### Crystals that contain titanium and their band gap and effective electron mass

The table below lists 8 crystals that contain titanium with their band gap and effective electron mass. All values were calculated with AM05 in SIESTA.

| crystal | structure | band gap (eV) | electron mass (mₑ) |
|---|---|---|---|
| Ti2GeSnO8 | Pmmm | 1.111 | 0.42 |
| CaTiO3 | Amm2 | 2.165 | 0.67 |
| BaTiO3 | Amm2 | 2.138 | 0.71 |
| TiHgN2 | P3m1 | 1.254 | 0.43 |
| TiGeO4 | P-42_1m | 1.319 | 1.30 |
| SrTiO3 | Amm2 | 1.851 | 0.57 |
| NaTiAgO3 | C2/c | 1.066 | 0.53 |
| Ba3Ti2O7 | Fmm2 | 2.242 | 1.04 |

The effective electron mass ranges from 0.42 mₑ for Ti2GeSnO8 up to 1.30 mₑ for TiGeO4. On the whole, a larger band gap goes with a larger effective electron mass in this table. Expect some exceptions. The tendency does not hold for CaTiO3 and TiGeO4. The band gap of CaTiO3 is 2.165 eV and that of TiGeO4 is 1.319 eV, but the effective electron mass of CaTiO3 (0.67 mₑ) is smaller than that of TiGeO4 (1.30 mₑ). Do not expect a monotonic group trend in effective electron mass here. The series is CaTiO3 0.67 mₑ, SrTiO3 0.57 mₑ, BaTiO3 0.71 mₑ.